## Computed volume per atom, maximum zone-centre phonon frequency without LO shift and minimum optical phonon frequency for crystals of four elements

The table brings together 6 crystals of four elements and their volume per atom, maximum zone-centre phonon frequency without LO shift and minimum optical phonon frequency, every figure the result of a calculation with revPBE, run in SIESTA 5.4.2.

```
crystal             volume per atom (Å³)  max. phonon at Γ, no LO shift (cm⁻¹)  min. optical phonon at Γ (cm⁻¹)
TiAlCoCu (Pmmm)                     13.4                                   340                            93.18
Ca2ZrSnO6 (P4/mmm)                  14.2                                   780                          -144.28
LuNiPtSi2 (I4mm)                    16.3                                   354                            86.20
CdHgSeS (R3m)                       28.4                                   257                            30.17
InAgPCl (P3m1)                      28.6                                   313                            28.99
CdHgSeS (Pmm2)                      29.4                                   226                            29.13
```

- Of all the crystals here, CdHgSeS (Pmm2) has the largest volume per atom, at 29.4 Å³, and TiAlCoCu the smallest volume per atom, at 13.4 Å³.
- A higher maximum zone-centre phonon frequency without LO shift tends to go with a smaller volume per atom in this table.
- The comparison of Ca2ZrSnO6 with TiAlCoCu goes against the trend. With 780 cm⁻¹ to 340 cm⁻¹, Ca2ZrSnO6 has the higher maximum zone-centre phonon frequency without LO shift, but with 14.2 Å³ to 13.4 Å³, its volume per atom is the larger of the two.

Some of the phonon frequencies in the table are listed as negative. These are imaginary frequencies, and they show that the structure is not stable as it stands.